### Data on crystals that contain sulfur: transverse speed of sound and formation energy

This table collects calculated transverse speed of sound and formation energy for 13 crystals that contain sulfur, obtained with PBEsol as implemented in the unnamed plane-wave code.

```
crystal      structure  transverse speed of sound (km/s)  formation energy (eV/atom)
Hg3TeSeS          Imm2                               1.3                       -0.17
CdHg2S3           Imm2                               1.6                       -0.35
Cd6Se5S           P31m                               1.7                       -0.58
Pb4Te2SeS         P2/m                               1.9                       -0.45
NiS          NiAs type                               2.0                       -0.39
AlTlCu2SeS3         P1                               2.2                       -0.50
Sn5PbS6           C2/m                               2.4                       -0.49
Ta4Se3SN4         I4mm                               2.4                       -0.87
Ge8Te4SeS3        R-3m                               2.8                       -0.15
MgCu2SiS4        I-42m                               2.9                       -0.75
ZrHfSi2S8        I-4m2                               3.3                       -1.07
Sc6As2S           C2/m                               3.5                       -1.15
MgVS2             C2/m                               3.9                       -1.08
```

On the whole, the transverse speed of sound runs against the formation energy, with a higher formation energy usually accompanied by a lower transverse speed of sound. Compared with Cd6Se5S, Ge8Te4SeS3 has the higher formation energy (-0.15 eV/atom against -0.58 eV/atom), but its transverse speed of sound, 2.8 km/s, is higher than the 1.7 km/s of Cd6Se5S. At 3.9 km/s, the transverse speed of sound of MgVS2 is the highest in the table, while Hg3TeSeS has the lowest, 1.3 km/s. The 6 crystals that contain selenium have a mean transverse speed of sound of 2.0 km/s, while the others average 2.8 km/s.